# Calculated densities of states near the Fermi level for crystals that contain nitrogen

We use VASP to calculate, with r2SCAN, the densities of states near the Fermi level of 17 crystals that contain nitrogen. The table collects the results. The structures come from an earlier relaxation with PBEsol. We obtain the mean atomic mass from the formula alone, not from the calculations.

| crystal | DOS within 0.2 eV of the Fermi level (states/eV per atom) | mean atomic mass (u) |
|---|---|---|
| Al2PN (P4/mmm) | 0.086 | 24.7 |
| Al2B2AsN3 (Amm2) | 0.115 | 24.1 |
| Nb4CN3 (P-3m1) | 0.280 | 53.2 |
| Ta2MoN3 (P-6m2) | 0.373 | 83.3 |
| Ti2Nb2CN3 (Pmmm) | 0.386 | 41.9 |
| ZrNb4N5 (R-3m) | 0.416 | 53.3 |
| ZrWN2 (R-3m) | 0.443 | 75.8 |
| Ti2AlN (P6_3/mmc) | 0.444 | 34.2 |
| ZrTiMoN3 (I4mm) | 0.454 | 46.2 |
| NbNF (Cmmm) | 0.461 | 42.0 |
| CrWMo2N4 (P3m1) | 0.484 | 60.5 |
| Ti2MoN3 (P-3m1) | 0.488 | 39.0 |
| CrMoN2 (P3m1) | 0.502 | 44.0 |
| Nb3VC2N2 (P3m1) | 0.550 | 47.7 |
| ZrMoCN (P-3m1) | 0.551 | 53.3 |
| NbRuN2 (I4_1/amd) | 0.649 | 55.5 |
| V2N (I4_1/amd) | 0.850 | 38.6 |

The density of states near the Fermi level ranges from 0.086 states/eV per atom for Al2PN to 0.850 states/eV per atom for V2N. The density of states near the Fermi level does not follow the mean atomic mass in any clear way across these crystals. With a mean atomic mass of 39.0 u for Ti2MoN3 and 38.6 u for V2N, the two are close. Their density of states near the Fermi level is not: 0.488 states/eV per atom and 0.850 states/eV per atom. The 3 crystals that contain aluminium have a mean density of states near the Fermi level of 0.215 states/eV per atom, while the others average 0.492 states/eV per atom.